### Calculated maximum atomic spin moments for crystals of space group Pmm2 that contain platinum

PBE calculations with FLEUR were performed for 9 crystals of space group Pmm2 that contain platinum, and the resulting maximum atomic spin moments are given in the table. Structural relaxation was performed separately, using PBEsol, before the properties were computed. Mean atomic masses were obtained from the formulae rather than from the calculations.

| crystal | max. spin moment of an atom (μB) | mean atomic mass (u) |
|---|---|---|
| CoCu2Pt2Rh | 1.901 | 113.2 |
| FeNiPt2 | 3.006 | 126.2 |
| Mn2FeNi4Pt | 3.109 | 74.4 |
| MnFe2Ni6Pt3 | 3.390 | 92.0 |
| Mn2Ni4PdPt | 3.412 | 80.8 |
| MnCoNi3Pt3 | 3.455 | 109.4 |
| Mn2FeCu4Pt | 3.570 | 76.9 |
| MnFe2Pd4Pt5 | 3.789 | 130.6 |
| Mn2FePd4Pt | 3.804 | 98.3 |

The mean atomic masses are not ordered in any evident manner by the maximum atomic spin moments. Calculations of this kind do not indicate whether all of the listed crystals can be prepared, and some have been proposed only in theory.